The calculations cover 6 crystals of space group Fm-3m. They were run with PBE in ABINIT 10.8.3. The table collects the resulting density and band gap.

| crystal | density (g/cm³) | band gap (eV) |
|---|---|---|
| Rb2SnBr6 | 3.84 | 1.248 |
| NbSnPb2O6 | 8.51 | 0.000 |
| Rb2ScInF6 | 3.63 | 3.893 |
| TaV3 | 9.40 | 0.000 |
| NbIn3 | 7.92 | 0.000 |
| Nb3In | 8.61 | 0.000 |

A higher density usually means a smaller band gap in this table. The link is a tendency, not an exact one. The highest density in the table is that of TaV3. The lowest is that of Rb2ScInF6.